### Calculated change in volume per atom and distance to the site's neighbours of point defects in crystals that contain tin

Using UPET 0.3.1 with PET-OMat-S, I obtained change in volume per atom and distance to the site's neighbours for 18 point defects in crystals that contain tin. These are listed in the table.

```
crystal      crystal structure                                                               defect  change in volume (%)  mean distance to neighbours (Å)
SiGe2Sn                   P3m1                                           Sb-doped, cell of 32 atoms                  2.79                           2.7039
Ge3Sn3N8                    C2                                           Sb-doped, cell of 28 atoms                  2.65                           2.0198
AuSn                 NiAs type                                                                25% Y                  2.53                           2.9622
Si3SnO8                   P2/m                                                              12.5% N                  1.63                           1.9776
KLiSnN2                  P-4m2                                                               25% In                  1.47                           2.1924
ZnHgSn2Sb4                 I-4                                                               20% Tl                  0.94                           2.9392
SiSn                      P3m1                                                             6.25% Al                  0.53                           2.5800
TiSn3S8                   R-3m                                           In-doped, cell of 24 atoms                  0.32                           2.6551
Sn4Pb2Se3S3                 Pm                                                             12.5% Sb                  0.12                           2.9419
ZnSnO3                     R-3                                           Ta-doped, cell of 40 atoms                 -0.25                           2.0258
MnPtSn            half-Heusler                                                             12.5% Ir                 -0.28                           2.6677
Si5Sn3                     R3m  P-doped, +1.6% biaxial strain in the (0001) plane, cell of 32 atoms                 -0.46                           2.4748
Si4SnC5                     Cm                                            N-doped, cell of 30 atoms                 -0.84                           1.9006
HfSi2SnO8                I-4m2                                           Ge-doped, cell of 48 atoms                 -1.19                           2.1914
Cd2SnO4                   Pbam                                           Zn-doped, cell of 28 atoms                 -1.75                           2.2650
GeSn3O8                     P2                                           Ti-doped, cell of 24 atoms                 -2.09                           1.9888
Zr2SnC                P6_3/mmc                                                               25% Ge                 -2.19                           3.1377
SiGeSn                    P3m1                                                                25% B                 -6.06                           2.3124
```

The change in volume per atom and the distance to the site's neighbours do not appear to be related in any clear way here.